We computed surface energy, ionisation energy, band gap and electron affinity with PBE in VASP for 17 films with (10-10) faces that contain selenium, and the table gives the results.

```
crystal,crystal structure,film,surface energy (J/m²),ionisation energy (eV),band gap (eV),electron affinity (eV)
Pb3Te2Se(10-10),P-3m1,3.9 Å,0.4,4.135,0.151,3.98
MgCdSe2(10-10),P6_3mc,7.5 Å,0.4,5.804,1.417,4.39
Pb4SeS3(10-10),R-3m,3.7 Å,0.4,4.566,1.004,3.56
Pb6SeS5(10-10),P-3m1,3.7 Å,0.4,4.522,0.951,3.57
HgSe(10-10),P3_221,8.7 Å,0.4,5.573,1.093,4.48
MgCd2Se3(10-10),P6_3mc,11.3 Å,0.3,5.810,1.441,4.37
SnPb2Te2Se(10-10),P-3m1,7.8 Å,0.3,4.722,0.685,4.04
MgZnSe2(10-10),P6_3mc,3.6 Å,0.3,5.959,2.444,3.52
Mg6Te2SeS3(10-10),P31m,19.2 Å,0.3,5.867,2.348,3.52
ZnSe(10-10),wurtzite,7.0 Å,0.3,5.719,1.814,3.90
Mg3Te2Se(10-10),P6_3mc,3.9 Å,0.3,5.684,2.639,3.05
Zn2SeS(10-10),P6_3mc,3.4 Å,0.2,5.771,2.233,3.54
CdPbSeS(10-10),P6_3mc,3.6 Å,0.2,5.109,1.415,3.69
ZnHgSe2(10-10),P6_3mc,7.3 Å,0.2,5.425,0.707,4.72
CdSe(10-10),wurtzite,3.8 Å,0.2,5.645,1.698,3.95
Mg2Zn3SnSe3S3(10-10),P31m,18.1 Å,0.2,4.820,1.321,3.50
AlInSe3(10-10),R32,3.9 Å,0.0,5.864,1.323,4.54
```

At one end of the band gap range we find Mg3Te2Se(10-10) with 2.639 eV, and at the other end Pb3Te2Se(10-10) with 0.151 eV. If you compare crystals two at a time, the one with the higher ionisation energy mostly also has the larger band gap. Look at AlInSe3(10-10) and Mg3Te2Se(10-10) to see that the rule is not strict: AlInSe3(10-10) has a higher ionisation energy (5.864 eV against 5.684 eV), but a smaller band gap (1.323 eV against 2.639 eV). Averaged over the 5 crystals that contain lead, the band gap is 0.841 eV, compared with 1.706 eV for the rest. Mg6Te2SeS3(10-10) and AlInSe3(10-10) have nearly the same ionisation energy (5.867 eV and 5.864 eV), but clearly different band gaps: 2.348 eV against 1.323 eV.